For 6 crystals of space group P2/m that contain palladium, lattice parameter c, volume per atom and lattice parameter b were calculated with PBE using GPAW. The results are listed below.

```
crystal     c (Å)  volume per atom (Å³)  b (Å)
Co2NiPdO4    6.04                10.197  2.849
ZrPd2PtGe2   8.47                16.755  4.041
HfPd2PtGe2   8.46                16.630  4.064
MnFe2Pd3     6.65                14.252  2.786
TiPd2PtGe2   8.42                15.694  4.035
Cu2AuPdSn4   7.35                20.837  4.157
```

In most pairs of crystals, the one with the larger volume per atom also has the larger lattice parameter c. An exception: Cu2AuPdSn4 has a volume per atom of 20.837 Å³ against 16.630 Å³ for HfPd2PtGe2, so the larger value, but a lattice parameter c of 7.35 Å against 8.46 Å, which is smaller. Averaged over the 3 crystals that contain germanium, lattice parameter c is 8.45 Å. Over the other crystals it is 6.68 Å.